# Elastic constant C11, lattice parameter a and longitudinal speed of sound across crystals with the antifluorite structure

Below are 11 crystals with the antifluorite structure. The elastic constant C11, lattice parameter a and longitudinal speed of sound shown for them are PET-OMat-S results from UPET.

```
crystal  C11 (GPa)  a (Å)  longitudinal speed of sound (km/s)
Mg2Si          127   6.37                                 7.9
In2Ni          121   6.23                                 3.8
In2Au           75   6.65                                 2.9
Ga2Au           95   6.20                                 3.4
In2Ir          126   6.42                                 3.5
Fe2Ni          125   5.45                                 4.2
Li2S            84   5.70                                 7.1
Cd2Pt           95   6.47                                 3.1
Al2Au           80   6.05                                 3.3
Ru2P           394   5.54                                 5.8
Co2P           438   5.15                                 7.2
```

Put the longitudinal speed of sound next to the elastic constant C11. Where the longitudinal speed of sound is higher, the elastic constant C11 is mostly higher as well. Not every pair follows this. For Li2S, the longitudinal speed of sound is 7.1 km/s, above the 3.5 km/s of In2Ir. But the elastic constant C11 of Li2S is 84 GPa, which is lower than the 126 GPa of In2Ir.